## Calculated surface energy and mean nearest-neighbour distance of films with (100) faces

Here you find 13 films with (100) faces with their surface energy and mean nearest-neighbour distance, all calculated with PET-OMat-S using UPET 0.3.1.

| crystal | crystal structure | film | surface energy (J/m²) | mean nearest-neighbour distance (Å) |
|---|---|---|---|---|
| Ti2SiC(100) | Pmn2_1 | 7.5 Å | 1.93 | 2.097 |
| NiPdRuSi6(100) | I4mm | 5.9 Å | 1.17 | 2.366 |
| FeSnAs(100) | Pmn2_1 | 4.5 Å | 0.84 | 2.373 |
| CoNiB2(100) | P2_1/m | 7.4 Å | 2.42 | 1.904 |
| MnFeNiPd(100) | Ama2 | 8.6 Å | 1.58 | 2.481 |
| Pt2Si(100) | I4/mmm | 11.8 Å | 1.45 | 2.462 |
| CeCuSb2(100) | P4/nmm | 8.7 Å | 0.77 | 2.830 |
| PdPtSi2(100) | Pmn2_1 | 10.6 Å | 1.31 | 2.411 |
| Fe3NiP2(100) | Pmn2_1 | 3.5 Å | 1.82 | 2.274 |
| Mo2SiGe(100) | P2_1 | 9.9 Å | 1.74 | 2.518 |
| MgAlB4(100) | Immm | 7.6 Å | 2.42 | 1.924 |
| LaRh2As2(100) | P4/nmm | 6.5 Å | 0.94 | 2.583 |
| AlIn2SbP2(100) | Imm2 | 6.3 Å | 0.54 | 2.530 |

I see a tendency for mean nearest-neighbour distance and surface energy to move in opposite directions, with some exceptions. There are exceptions, such as Mo2SiGe(100) and NiPdRuSi6(100): Mo2SiGe(100) has the larger mean nearest-neighbour distance (2.518 Å against 2.366 Å), yet its surface energy is higher (1.74 J/m² against 1.17 J/m²). The same happens with MnFeNiPd(100) and FeSnAs(100). Although the mean nearest-neighbour distance of MnFeNiPd(100) is larger than that of FeSnAs(100) (2.481 Å and 2.373 Å), the surface energy of MnFeNiPd(100) is higher: 1.58 J/m² compared with 0.84 J/m².